### Calculated maximum zone-centre phonon frequency without LO shift, elastic constant C12 and minimum optical phonon frequency for crystals of space group I4/mmm that contain magnesium

This brief covers 10 crystals of space group I4/mmm that contain magnesium. For each, it gives maximum zone-centre phonon frequency without LO shift, elastic constant C12 and minimum optical phonon frequency. The values come from PET-OMat-S calculations run in UPET.

```
crystal,"max. phonon at Γ, no LO shift (cm⁻¹)",C12 (GPa),min. optical phonon at Γ (cm⁻¹)
MgFe2B2,585.70,192.1,238.20
Mg2FeNi4RhC2,779.15,157.0,99.83
Mg2Ni4RhRuC2,778.79,150.2,87.69
Mg2MnNi4RhC2,777.30,141.0,96.91
Mg4CBr4,464.69,79.6,80.09
LaMg2Zn2,263.11,57.2,88.93
Mg2ZnAs2,315.15,38.4,11.89
MgPb2Te2Se,257.52,33.7,-131.76
BaMg4,208.71,26.6,86.26
Mg8SiGe2Sn,305.52,21.4,99.16
```

Sorting by elastic constant C12 roughly sorts by maximum zone-centre phonon frequency without LO shift too. The crystals with a higher elastic constant C12 mostly show a higher maximum zone-centre phonon frequency without LO shift. MgFe2B2 and Mg2Ni4RhRuC2 form an exception. MgFe2B2 has a higher elastic constant C12 (192.1 GPa against 150.2 GPa). Its maximum zone-centre phonon frequency without LO shift is lower all the same (585.70 cm⁻¹ against 778.79 cm⁻¹). A mean maximum zone-centre phonon frequency without LO shift of 778.41 cm⁻¹ holds for the 3 crystals that contain rhodium. The remaining ones average 342.91 cm⁻¹. Some phonon frequencies in the table are negative. These are imaginary frequencies. They mean the structure is not stable in this form.